**Crystals that contain boron: mean nearest-neighbour distance, density and band gap**

The mean nearest-neighbour distance, density and band gap shown for the following 13 crystals that contain boron were obtained by calculation, with rev-vdW-DF2 as the method and Quantum ESPRESSO 7.5 as the code. The column for mean atomic mass needs no calculation, since the formula determines it.

```
crystal     structure  mean nearest-neighbour distance (Å)  density (g/cm³)  mean atomic mass (u)  band gap (eV)
BSb            P4/nmm                               2.2067              6.1                  66.3            0.0
AlBAs2          P-62m                               2.0840              3.7                  46.9            0.0
AlB5As6          Amm2                               1.9937              3.7                  44.2            0.0
Al3B3Sb2N4       P3m1                               1.9361              3.7                  34.4            0.0
Ga3B3As2N4       P3m1                               1.9235              4.9                  37.3            0.0
InBN2           P-3m1                               1.8401              4.7                  38.4            0.0
BS               R-3m                               1.8260              2.6                  21.4            2.0
CrBC             R-3m                               1.7816              5.4                  24.9            0.0
BSbN2             R3m                               1.7369              6.2                  40.1            0.0
Ga5BN6          P-62m                               1.7220              4.8                  37.0            1.7
AlBAsN           Amm2                               1.6761              3.2                  31.7            1.4
InBN2             R32                               1.6281              5.0                  38.4            0.0
AlBN2           P-62m                               1.5592              2.5                  16.5            2.5
```

Crystals with a higher density tend to have a smaller band gap. For Ga5BN6 and AlBAs2, the relation is reversed. The density of Ga5BN6 is higher (4.8 g/cm³ against 3.7 g/cm³), but its band gap is larger (1.7 eV against 0.0 eV).